## Crystals of space group C2 that contain thallium: calculated mean nearest-neighbour distance, lattice parameter c and lattice parameter b

We report the mean nearest-neighbour distance, lattice parameter c and lattice parameter b of 6 crystals of space group C2 that contain thallium, calculated at the r2SCAN level with VASP 6.6.1.

```
crystal   mean nearest-neighbour distance (Å)  c (Å)  b (Å)
Mg10TlPb                                 3.16  9.571   5.53
Mg10InTl                                 3.13  9.508   5.51
Mg10TlCd                                 3.11  9.508   5.46
Mg10AlTl                                 3.08  9.426   5.45
Mg10GaTl                                 3.06  9.416   5.46
Tl3Cu5O4                                 2.01  9.010   7.93
```

The lattice parameter b is largest for Tl3Cu5O4, at 7.93 Å, and smallest for Mg10AlTl, at 5.45 Å. Within this set, the lattice parameter b shows no evident dependence on the mean nearest-neighbour distance. A monotonic increase in the lattice parameter b is found for Mg10AlTl 5.45 Å, Mg10GaTl 5.46 Å, Mg10InTl 5.51 Å, whose members differ by one element from the same group.